The table lists the shear modulus, elastic constant C44 and Grüneisen parameter of 10 crystals with the fluorite structure, calculated with PET-OMAD-S in UPET.

| crystal | shear modulus (GPa) | C44 (GPa) | Grüneisen parameter at 300 K |
|---|---|---|---|
| VH2 | 43.0 | 55.5 | 2.039 |
| NiSi2 | 49.2 | 52.1 | 1.948 |
| CaF2 | 43.4 | 34.3 | 1.767 |
| PtSi2 | 23.6 | 27.2 | 2.015 |
| NiGe2 | 31.1 | 26.8 | 1.960 |
| PtGe2 | 10.2 | 9.1 | 2.179 |
| NiCu2 | 5.1 | 9.0 | 0.840 |
| SrBr2 | 10.8 | 6.1 | 2.040 |
| PdGe2 | 6.9 | 4.4 | 2.156 |
| HgF2 | 7.0 | 1.0 | 2.633 |

Of all entries, NiSi2 reaches the highest shear modulus with 49.2 GPa, while NiCu2 stays at 5.1 GPa, the lowest value listed. The elastic constant C44 and the shear modulus tend to rise together: where the elastic constant C44 is higher, the shear modulus is usually higher.

NiCu2 and HgF2 break the pattern. NiCu2 has the higher elastic constant C44, 9.0 GPa to 1.0 GPa, but its shear modulus is lower, 5.1 GPa to 7.0 GPa. The series NiGe2 31.1 GPa, PdGe2 6.9 GPa, PtGe2 10.2 GPa shows no steady trend in the shear modulus down the group.